## Table of shear modulus and elastic constant C11 for crystals of three elements

Calculations with PBEsol, performed in GPAW 26.7.0, provide the shear modulus and elastic constant C11 of the 10 crystals of three elements tabulated below.

| crystal | structure | shear modulus (GPa) | C11 (GPa) |
|---|---|---|---|
| Si3SnC4 | P3m1 | 145 | 402.38 |
| Zn2TeS | P-4m2 | 28 | 109.10 |
| Li2HCl | R-3m | 22 | 69.11 |
| Mg2CdCu | Heusler | 24 | 72.91 |
| YAlO3 | cubic perovskite | 147 | 406.64 |
| SnPbO3 | cubic perovskite | 87 | 296.81 |
| MgCdTe2 | I-42d | 13 | 49.26 |
| KNa2Bi | Heusler | 12 | 28.54 |
| SnSO | P2_13 | 21 | 137.07 |
| ZrHf3N4 | P-6m2 | 175 | 545.46 |

The highest shear modulus in the table belongs to ZrHf3N4 (175 GPa), whereas the lowest shear modulus is found for KNa2Bi (12 GPa). Crystals with a higher shear modulus tend to have a higher elastic constant C11 as well, although the relation is not strict. A counterexample is provided by Mg2CdCu and SnSO. The former has the higher shear modulus, 24 GPa as opposed to 21 GPa, but the lower elastic constant C11, 72.91 GPa as opposed to 137.07 GPa.